### Calculated mean nearest-neighbour distance and lattice parameter b of crystals of space group Pmm2 that contain nitrogen

This table gives calculated mean nearest-neighbour distance and lattice parameter b for 7 crystals of space group Pmm2 that contain nitrogen. The calculations used vdW-DF-C09 and were run in SIESTA 5.4.2. No calculation was needed for the mean atomic mass. It is fixed by each formula.

```
crystal,mean nearest-neighbour distance (Å),b (Å),mean atomic mass (u)
B2PN,1.5693,6.4471,17
InB3SbN3,1.6123,6.4291,39
GaB3SbN3,1.5762,6.3391,33
InBSbN,1.8605,5.8058,65
GaBSbN,1.8001,5.5398,54
AlBSbN,1.7844,5.4767,43
Al2GaInN4,1.8752,5.2727,37
```

On the whole, the mean nearest-neighbour distance drops as the lattice parameter b rises, though not in every case. InBSbN and AlBSbN are an exception. InBSbN has a larger lattice parameter b than AlBSbN (5.8058 Å and 5.4767 Å), but a larger mean nearest-neighbour distance (1.8605 Å and 1.7844 Å). Here is a series in which a single element moves down its group: AlBSbN 1.7844 Å, GaBSbN 1.8001 Å, InBSbN 1.8605 Å. The mean nearest-neighbour distance goes up at every step. The mean nearest-neighbour distance is largest for Al2GaInN4 (1.8752 Å) and smallest for B2PN (1.5693 Å).